Calculated minimum direct gaps of crystals that contain bismuth

Below we give the minimum direct gaps for 9 crystals that contain bismuth, as calculated with PBE+D3(BJ) in GPAW. All calculations use structures that we first relax with r2SCAN. We derive the mean atomic mass from each formula, independently of the calculations.

| crystal | structure | mean atomic mass (u) | minimum direct gap (eV) |
|---|---|---|---|
| Bi2O3 | P2_1/c | 93.2 | 2.50 |
| LiBiI4 | Imma | 120.6 | 1.82 |
| Bi2O3 | P-42_1c | 93.2 | 1.57 |
| Bi2O3 | P-3m1 | 93.2 | 1.52 |
| CuBiF4 | R-3m | 58.1 | 0.88 |
| CuBiBr4 | R-3m | 98.7 | 0.73 |
| Bi2O3 | P-4b2 | 93.2 | 0.54 |
| BiPSe4 | Cmcm | 92.6 | 0.33 |
| BiSbSe4 | Cmcm | 107.8 | 0.27 |

Bi2O3 (P2_1/c) has the largest minimum direct gap in the table (2.50 eV), and BiSbSe4 has the smallest minimum direct gap (0.27 eV). No systematic connection between mean atomic mass and minimum direct gap appears in these data. We split the table into the 4 crystals that contain oxygen and the others. Their mean minimum direct gap is 1.53 eV and 0.81 eV, respectively.